We look at 8 crystals of three elements. Their effective hole mass and band gap were calculated with r2SCAN. The code was VASP 6.6.1. The atomic positions and cells were first relaxed with rev-vdW-DF2. The mean atomic mass is not a calculated result. It follows from the formula.

```
crystal,hole mass (mₑ),mean atomic mass (u),band gap (eV)
Sc4PbTe7 (P-3m1),0.44,106.69,0.66
ZrSO (P3m1),0.51,46.43,2.02
GaSBr (Pmmn),0.69,60.56,1.75
ZrHf2S6 (P-3m1),0.76,71.17,1.13
MgPbI4 (R-3m),0.95,123.18,1.80
MgGeO2 (Cm),1.76,32.23,1.64
GePbO2 (Cm),2.17,77.96,1.74
AgPO3 (R3m),2.99,37.37,1.68
```

ZrSO has the largest band gap, at 2.02 eV. Sc4PbTe7 has the smallest, at 0.66 eV. Effective hole mass does not tell us much about band gap here. There is no clear pattern.